Calculated minimum direct gap and effective electron mass of 10 crystals that contain zinc (PBEsol, the unnamed code).

| crystal | structure | minimum direct gap (eV) | electron mass (mₑ) |
|---|---|---|---|
| MgZnSi2N4 | Pc | 4.01 | 0.3 |
| Ca3Zn2O5 | R-3m | 2.94 | 0.4 |
| Zn4SiGeO8 | I-4 | 2.42 | 0.3 |
| MgZn4S5 | I-4m2 | 2.25 | 0.2 |
| ZnS | R3m | 2.11 | 0.2 |
| Zn2AlCuS4 | I-42m | 1.70 | 0.2 |
| Zn2GaNO2 | Cmc2_1 | 1.09 | 0.1 |
| ZnO | P4_2/mnm | 0.70 | 0.2 |
| NaZnP | P6_3mc | 0.63 | 0.1 |
| Zn6Te3SeS2 | P31m | 0.32 | 0.1 |

At 4.01 eV, the minimum direct gap of MgZnSi2N4 is the largest minimum direct gap in the table. At 0.32 eV, that of Zn6Te3SeS2 is the smallest minimum direct gap. In most cases a crystal with a larger minimum direct gap also has a larger effective electron mass. The trend does not hold for MgZnSi2N4 and Ca3Zn2O5. MgZnSi2N4 has the larger minimum direct gap, 4.01 eV against 2.94 eV, but its effective electron mass is smaller, 0.3 mₑ against 0.4 mₑ.